**In-plane Young's modulus and mean nearest-neighbour distance in a set of single layers**

We calculated the in-plane Young's modulus and mean nearest-neighbour distance of 11 single layers with SevenNet-0 in SevenNet, and the table collects the results.

| crystal | in-plane Young's modulus (N/m) | mean nearest-neighbour distance (Å) |
|---|---|---|
| VCr3Cl4O4 | 71.3 | 2.148 |
| Al4In2TeSe3S2 | 47.3 | 2.451 |
| MoSe2 | 62.5 | 2.547 |
| NbS2 | 72.8 | 2.494 |
| CdSe | 59.3 | 2.798 |
| NbO2 | 109.6 | 2.103 |
| VS2 | 63.9 | 2.362 |
| SnSb2Te4 | 38.5 | 3.085 |
| NbSe2 | 53.6 | 2.625 |
| BN | 198.2 | 1.447 |
| NbTe2 | 26.6 | 2.811 |

Crystals with a higher in-plane Young's modulus mostly have a smaller mean nearest-neighbour distance. The tendency does not hold for MoSe2 and Al4In2TeSe3S2. Although MoSe2 has the higher in-plane Young's modulus, 62.5 N/m compared with 47.3 N/m, its mean nearest-neighbour distance of 2.547 Å is larger than the 2.451 Å of Al4In2TeSe3S2. NbS2 and VS2 form a further exception: NbS2 has the higher in-plane Young's modulus (72.8 N/m against 63.9 N/m), yet its mean nearest-neighbour distance of 2.494 Å is larger than the 2.362 Å of VS2.